This table collects the transverse speed of sound and volume per atom of 11 crystals that contain zirconium. The values come from MACE-MPA-0 calculations carried out in MACE.

```
crystal,transverse speed of sound (km/s),volume per atom (Å³)
Ba3ZrHf2O9 (P4/mmm),3.5,15.1
ZrNiSi2 (Pmc2_1),3.3,15.0
ZrTiSn2O6 (R3m),1.9,14.4
ZrVC2 (P4/mmm),5.0,11.1
Zr2TiMo2N5 (R-3m),3.5,11.1
ScZrAgHg5 (Amm2),1.4,21.6
ZrIr2MoSi2 (Pmc2_1),3.0,15.1
ZrHfSi2Ge2 (C2),3.3,17.0
ZrHfC2 (P4/mmm),4.6,12.9
Zr2Ti2MoC5 (R3m),5.1,11.4
ZrV3N4 (Cmmm),3.7,9.5
```

- Crystals with a higher transverse speed of sound tend to have a smaller volume per atom.
- The trend does not hold for Zr2Ti2MoC5 against ZrV3N4. Although Zr2Ti2MoC5 has a higher transverse speed of sound, 5.1 km/s compared with 3.7 km/s, its volume per atom of 11.4 Å³ is larger than the 9.5 Å³ of ZrV3N4.
- At the two ends of the range in volume per atom stand ScZrAgHg5, with 21.6 Å³, and ZrV3N4, with 9.5 Å³.
- The 3 crystals that contain carbon have a mean volume per atom of 11.8 Å³, against 14.8 Å³ for the others.